# Elastic constant C44, elastic constant C13, elastic constant C33 and density of states near the Fermi level across crystals that contain antimony

The table below lists the elastic constant C44, elastic constant C13, elastic constant C33 and density of states near the Fermi level of 7 crystals that contain antimony. All values were calculated with PBEsol in VASP.

| crystal | C44 (GPa) | C13 (GPa) | C33 (GPa) | DOS within 0.2 eV of the Fermi level (states/eV per atom) |
|---|---|---|---|---|
| Ga3SbP2 (P3m1) | 37 | 34.05 | 147 | 0.034 |
| Ga2SbAsN2 (P3m1) | 44 | 41.92 | 153 | 0.152 |
| Ba2Sb (I4/mmm) | 13 | 16.51 | 69 | 0.697 |
| LiMgSb (P4/nmm) | 32 | 23.39 | 72 | 0.182 |
| NaFe2Sb2 (I4/mmm) | 10 | 29.88 | 67 | 0.495 |
| AlSb2P2N (P3m1) | 18 | 27.82 | 92 | 0.280 |
| Al2SbP (R-3m) | 40 | 59.05 | 135 | 0.366 |

Crystals with a higher elastic constant C33 tend to have a lower density of states near the Fermi level. Al2SbP and LiMgSb run against this tendency. Al2SbP has the higher elastic constant C33 (135 GPa against 72 GPa), yet its density of states near the Fermi level is higher (0.366 states/eV per atom against 0.182 states/eV per atom). The density of states near the Fermi level ranges from 0.034 states/eV per atom for Ga3SbP2 to 0.697 states/eV per atom for Ba2Sb.